Results for crystals of 5 elements: formation energy, density, effective electron mass and volume per atom

For 13 crystals of 5 elements, we calculated the formation energy, density, effective electron mass and volume per atom with AM05, using SIESTA. The results are collected in the table below.

```
crystal             formation energy (eV/atom)  density (g/cm³)  electron mass (mₑ)  volume per atom (Å³)
ZrHfSiGeO8 (I-4)                        -2.853              6.8               1.422                10.069
LaScAlBiO6 (R3)                         -2.671              6.5               1.088                13.101
HfSiGe3SnN8 (Pm)                        -0.423              5.8               0.292                13.410
KLaZrTiO6 (I-4)                         -3.259              5.4               1.418                12.730
ScAlGa3InN6 (Cm)                        -0.821              5.3               0.204                12.451
Sr2ZrSnS2O4 (I4/m)                      -2.237              5.0               0.356                17.007
MgCd4HgSeS5 (Cm)                        -0.667              5.0               0.126                25.538
NbVZnCdO7 (P1)                          -2.063              4.7               1.687                13.796
MgZn3Te2SeS (Pm)                        -0.564              4.7               0.130                26.078
Mg2Zn2Te2SeS (Pm)                       -0.705              4.2               0.158                27.124
Mg3ZnTe2SeS (Pm)                        -0.850              3.7               0.193                28.219
RbZn2BBr2O3 (R32)                       -1.788              3.4               0.438                23.621
CsRbP2H4O8 (Pm)                         -1.894              3.0               0.483                14.039
```

HfSiGe3SnN8 has the highest formation energy in the table, at -0.423 eV/atom, and KLaZrTiO6 has the lowest formation energy, at -3.259 eV/atom. On the whole, the effective electron mass falls as the formation energy rises. Compare HfSiGe3SnN8 and Mg2Zn2Te2SeS. HfSiGe3SnN8 has the higher formation energy, -0.423 eV/atom against -0.705 eV/atom, yet the effective electron mass of HfSiGe3SnN8, at 0.292 mₑ, is larger than the 0.158 mₑ of Mg2Zn2Te2SeS. NbVZnCdO7 and LaScAlBiO6 form a further exception. At -2.063 eV/atom, NbVZnCdO7 has a higher formation energy than LaScAlBiO6, which reaches -2.671 eV/atom. Its effective electron mass, however, is larger than that of LaScAlBiO6, with 1.687 mₑ against 1.088 mₑ. Of the crystals listed, 7 contain oxygen. Their formation energy averages -2.395 eV/atom, against -0.672 eV/atom for the remaining ones.